Table of Fermi velocity and density of states near the Fermi level for elemental crystals

The table below lists the Fermi velocity and density of states near the Fermi level of 14 elemental crystals, calculated with PW91 in PySCF 2.15.1. Before these calculations, the structures had been relaxed with another method, PBEsol.

| crystal | mean Fermi velocity (×10⁵ m/s) | DOS within 0.2 eV of the Fermi level (states/eV per atom) |
|---|---|---|
| In (I4/mmm) | 15.337 | 0.4 |
| Al (hcp) | 15.245 | 0.4 |
| Ge (hcp) | 14.701 | 0.4 |
| Au (bcc) | 14.595 | 0.3 |
| Pb (fcc) | 14.557 | 0.5 |
| Ag (fcc) | 14.482 | 0.3 |
| Ag (P6_3/mmc) | 13.973 | 0.3 |
| In (P6/mmm) | 13.206 | 0.6 |
| W (bcc) | 8.252 | 0.5 |
| Rh (fcc) | 6.228 | 1.3 |
| Hf (fcc) | 4.870 | 1.3 |
| Fe (bcc) | 4.243 | 0.9 |
| Pd (fcc) | 3.103 | 2.0 |
| Er (fcc) | 0.460 | 14.5 |

The density of states near the Fermi level and the Fermi velocity tend to move in opposite directions in this table, although not every pair of crystals follows the pattern. Not every pair fits. Take In (I4/mmm) (density of states near the Fermi level 0.4 states/eV per atom, Fermi velocity 15.337 ×10⁵ m/s) and Au (density of states near the Fermi level 0.3 states/eV per atom, Fermi velocity 14.595 ×10⁵ m/s): In (I4/mmm) has the higher density of states near the Fermi level, yet its Fermi velocity is higher. Of all crystals in the table, In (I4/mmm) has the highest Fermi velocity (15.337 ×10⁵ m/s), and Er has the lowest Fermi velocity (0.460 ×10⁵ m/s).